# Density, lattice parameter b and mean nearest-neighbour distance, calculated for crystals of space group C222 that contain phosphorus

The table gives density, lattice parameter b and mean nearest-neighbour distance for 6 crystals of space group C222 that contain phosphorus, calculated with PBEsol in GPAW 26.7.0. Unlike the other columns, mean atomic mass is taken from the formula, not calculated.

| crystal | density (g/cm³) | mean atomic mass (u) | b (Å) | mean nearest-neighbour distance (Å) |
|---|---|---|---|---|
| Al3AsP2 | 2.8 | 36 | 16.6287 | 2.39 |
| Al2B4P5N | 2.9 | 22 | 14.6315 | 1.91 |
| Al2B4PN5 | 3.3 | 17 | 12.2905 | 1.70 |
| Ga3AsP2 | 4.5 | 58 | 16.6493 | 2.39 |
| In3As2P | 5.4 | 88 | 18.0086 | 2.58 |
| AlIn4BBi4P2 | 6.6 | 116 | 18.6397 | 2.52 |

The order by mean atomic mass and the order by lattice parameter b are identical, without exception. The lattice parameter b is largest for AlIn4BBi4P2 and smallest for Al2B4PN5.